Minimum optical phonon frequency, maximum zone-centre phonon frequency without LO shift and volume per atom in a set of crystals that contain platinum

Here we have 8 crystals that contain platinum, and for each of them the minimum optical phonon frequency, maximum zone-centre phonon frequency without LO shift and volume per atom as calculated with PBEsol. The calculations were run in VASP.

```json
[
  {"crystal": "Al4Ni3Pt", "structure": "Cmmm", "min. optical phonon at Γ (cm⁻¹)": 99, "max. phonon at Γ, no LO shift (cm⁻¹)": 392.9, "volume per atom (Å³)": 12.397},
  {"crystal": "MgPt", "structure": "P2_13", "min. optical phonon at Γ (cm⁻¹)": 44, "max. phonon at Γ, no LO shift (cm⁻¹)": 339.8, "volume per atom (Å³)": 15.884},
  {"crystal": "Pt3Se4S2", "structure": "C2/m", "min. optical phonon at Γ (cm⁻¹)": 63, "max. phonon at Γ, no LO shift (cm⁻¹)": 312.9, "volume per atom (Å³)": 19.091},
  {"crystal": "AgAuPt2", "structure": "C2/m", "min. optical phonon at Γ (cm⁻¹)": 70, "max. phonon at Γ, no LO shift (cm⁻¹)": 196.6, "volume per atom (Å³)": 15.755},
  {"crystal": "FePt3", "structure": "Cu3Au type", "min. optical phonon at Γ (cm⁻¹)": 110, "max. phonon at Γ, no LO shift (cm⁻¹)": 194.2, "volume per atom (Å³)": 14.338},
  {"crystal": "PtMo", "structure": "P4/mmm", "min. optical phonon at Γ (cm⁻¹)": 136, "max. phonon at Γ, no LO shift (cm⁻¹)": 189.8, "volume per atom (Å³)": 14.897},
  {"crystal": "HgPtSi", "structure": "half-Heusler", "min. optical phonon at Γ (cm⁻¹)": 148, "max. phonon at Γ, no LO shift (cm⁻¹)": 170.2, "volume per atom (Å³)": 19.177},
  {"crystal": "GdPtBi", "structure": "half-Heusler", "min. optical phonon at Γ (cm⁻¹)": 111, "max. phonon at Γ, no LO shift (cm⁻¹)": 131.4, "volume per atom (Å³)": 24.901}
]
```

The maximum zone-centre phonon frequency without LO shift and the minimum optical phonon frequency tend to run against each other. Where the maximum zone-centre phonon frequency without LO shift is higher, the minimum optical phonon frequency is mostly lower. Al4Ni3Pt does not fit this tendency: its maximum zone-centre phonon frequency without LO shift is higher than that of Pt3Se4S2 (392.9 cm⁻¹ against 312.9 cm⁻¹), yet its minimum optical phonon frequency is higher (99 cm⁻¹ against 63 cm⁻¹). The maximum zone-centre phonon frequency without LO shift spans from 131.4 cm⁻¹ for GdPtBi up to 392.9 cm⁻¹ for Al4Ni3Pt.